**Calculated density of states near the Fermi level and change in volume per atom of point defects in crystals that contain silicon**

Below are the density of states near the Fermi level and change in volume per atom of 9 point defects in crystals that contain silicon. All values were calculated with r2SCAN in VASP 6.6.1.

| crystal | crystal structure | defect | DOS within 0.4 eV of the Fermi level (states/eV per atom) | change in volume (%) |
|---|---|---|---|---|
| Si5Ge2C3 | Cm | 20% Ga | 0.10 | −0.8 |
| NbSi2 | P6_222 | 11.1% Ta | 0.30 | −0.1 |
| TiVSi4 | P2_1/m | 6.25% Zn | 0.35 | 0.2 |
| Si2GeC | Cm | 8.33% Ga | 0.11 | 0.4 |
| TiSi2 | Fddd | 12.5% Nb | 0.29 | 0.5 |
| Si5Ge3Sn3C5 | Pm | 10% B | 0.10 | 0.6 |
| VSi2 | P6_222 | 5.56% Ge | 0.44 | 0.8 |
| TiMoSi2 | Pmn2_1 | 25% Zr | 0.50 | 2.7 |
| TiSi | Cmmm | 12.5% Hf | 0.54 | 2.8 |

A larger change in volume per atom tended to go with a higher density of states near the Fermi level. This did not hold for Si5Ge3Sn3C5 with 10% B and NbSi2 with 11.1% Ta. Si5Ge3Sn3C5 with 10% B had a larger change in volume per atom (0.6 %, against −0.1 % for NbSi2 with 11.1% Ta), and yet its density of states near the Fermi level was lower: 0.10 states/eV per atom against 0.30 states/eV per atom. Averaged over the 4 crystals that contain titanium, the change in volume per atom was 1.6 %, compared with 0.2 % for the others. At the top of the range in change in volume per atom stood TiSi with 12.5% Hf with 2.8 %, and at the bottom Si5Ge2C3 with 20% Ga with −0.8 %.